For 8 crystals of space group I-4m2, the elastic constant C44 and Debye temperature given below were calculated with PET-MAD-S 1.6 using UPET.

| crystal | C44 (GPa) | elastic Debye temperature (K) |
|---|---|---|
| VWC | 84.0 | 439.71 |
| Ga2CuAsS2 | 47.5 | 336.31 |
| GaIn2As2N | 47.2 | 298.95 |
| Mg5TeS4 | 29.7 | 323.89 |
| ZnCd2S3 | 28.6 | 247.42 |
| ZnCd2Se3 | 26.9 | 212.10 |
| Cd5TeSe4 | 22.1 | 180.44 |
| ZnCd2Te3 | 22.0 | 176.62 |

Crystals with a higher Debye temperature generally have a higher elastic constant C44 as well. Mg5TeS4 has a higher Debye temperature than GaIn2As2N (323.89 K against 298.95 K), yet its elastic constant C44 is lower, at 29.7 GPa against 47.2 GPa.